Let us work through a set of 9 films with (11-20) faces. Their band gap, ionisation energy, electron affinity and mean nearest-neighbour distance were calculated with VASP 6.6.1 at the PBE level and are listed below.

```
crystal             crystal structure   film  band gap (eV)  ionisation energy (eV)  electron affinity (eV)  mean nearest-neighbour distance (Å)
In2SbAs(11-20)                    R3m  9.1 Å          0.667                     4.7                   4.060                               2.7154
Al3Ga2SbAs4(11-20)                R3m  6.2 Å          0.273                     5.1                   4.843                               2.4931
GaInAs2(11-20)                    R3m  4.2 Å          1.517                     5.2                   3.669                               2.4888
Mg3Se2S(11-20)                   P3m1  4.2 Å          3.179                     6.4                   3.264                               2.4426
NaS(11-20)                   P6_3/mmc  4.5 Å          1.789                     3.9                   2.086                               2.4402
CaZrPN(11-20)                     R3m  3.5 Å          1.711                     4.4                   2.715                               2.2308
ZnBeSe2(11-20)                   P3m1  3.9 Å          3.302                     6.2                   2.945                               2.2157
LiBiO3(11-20)                    R-3c  8.2 Å          0.174                     7.2                   7.026                               1.9753
Mg3ZnO4(11-20)                   P3m1  4.9 Å          2.257                     5.3                   3.090                               1.9199
```

Reading down the band gap column, ZnBeSe2(11-20) has the largest value at 3.302 eV, and LiBiO3(11-20) has the smallest at 0.174 eV. Comparing the columns, crystals with a larger band gap mostly have a smaller electron affinity. A departure from this is found for Mg3Se2S(11-20) and CaZrPN(11-20). Although the band gap of Mg3Se2S(11-20) is larger (3.179 eV versus 1.711 eV), its electron affinity is larger (3.264 eV versus 2.715 eV). Likewise, compare ZnBeSe2(11-20) with NaS(11-20). Although ZnBeSe2(11-20) has the larger band gap of the two (3.302 eV against 1.789 eV), its electron affinity is larger (2.945 eV against 2.086 eV). Among the crystals, 3 contain arsenic. Their band gap averages 0.819 eV, and that of the other crystals averages 2.069 eV.